Computed formation energies for a set of crystals of space group P3m1

The formation energies in this table belong to 12 crystals of space group P3m1 and result from calculations with PET-MAD-S 1.6+D3(BJ) in UPET 0.3.1. The column with the mean atomic mass follows from the formula and does not depend on the calculations.

| crystal | formation energy (eV/atom) | mean atomic mass (u) |
|---|---|---|
| SbTeI | −0.404 | 125.4 |
| NaBiTe2 | −0.456 | 121.8 |
| HgPbS2 | −0.363 | 118.0 |
| AsTeI | −0.257 | 109.8 |
| Ga3InTe4 | −0.432 | 104.3 |
| NaBiSe2 | −0.675 | 97.5 |
| PTeI | −0.086 | 95.2 |
| In4SeS3 | −0.737 | 79.3 |
| GaInSeS | −0.701 | 73.9 |
| SiSeS | −0.544 | 46.4 |
| YAlN2 | −1.508 | 36.0 |
| GaAl3N4 | −1.446 | 25.8 |

- Of all entries, PTeI shows the highest formation energy (−0.086 eV/atom) and YAlN2 the lowest (−1.508 eV/atom).
- You can see a tendency for the mean atomic mass to be higher where the formation energy is higher.
- PTeI and NaBiTe2 go against the tendency. The formation energy of PTeI is higher (−0.086 eV/atom, compared with −0.456 eV/atom), and still its mean atomic mass is lower: 95.2 u compared with 121.8 u.
- Averaged over the 5 crystals that contain tellurium, the formation energy comes to −0.327 eV/atom. The other crystals give a mean of −0.853 eV/atom.
- Only one element changes in PTeI −0.086 eV/atom, AsTeI −0.257 eV/atom, SbTeI −0.404 eV/atom, moving down its group, and each step lowers the formation energy.